Calculated minimum direct gap, effective electron mass and effective hole mass for crystals of space group R3m

We calculated minimum direct gap, effective electron mass and effective hole mass for 8 crystals of space group R3m with r2SCAN+D3(BJ), using VASP 6.6.1. The table gives the results. The crystal structures were relaxed beforehand with r2SCAN.

```
crystal     minimum direct gap (eV)  electron mass (mₑ)  hole mass (mₑ)
Ga3In2As4P                    0.386                0.04            0.10
Ga5As4P                       1.131                0.07            0.15
Cd5Te2SeS2                    0.435                0.10            0.23
Al5Sb3As2                     0.819                0.13            0.23
Al7Sb2P5                      1.093                0.34            0.28
Al5As4P                       2.591                0.32            0.31
Al2AsP                        2.620                0.32            0.31
Zn2Cd2SeS3                    0.967                0.15            0.44
```

The largest effective electron mass is found for Al7Sb2P5 and the smallest effective electron mass for Ga3In2As4P, at 0.34 mₑ and 0.04 mₑ. The effective electron mass and the effective hole mass largely follow each other: a larger effective electron mass usually comes with a larger effective hole mass. Al7Sb2P5 departs from this. Its effective electron mass is larger than that of Zn2Cd2SeS3 (0.34 mₑ against 0.15 mₑ), yet its effective hole mass is smaller (0.28 mₑ against 0.44 mₑ). Separating the 4 crystals that contain aluminium gives a mean effective electron mass of 0.28 mₑ for them and 0.09 mₑ for the rest.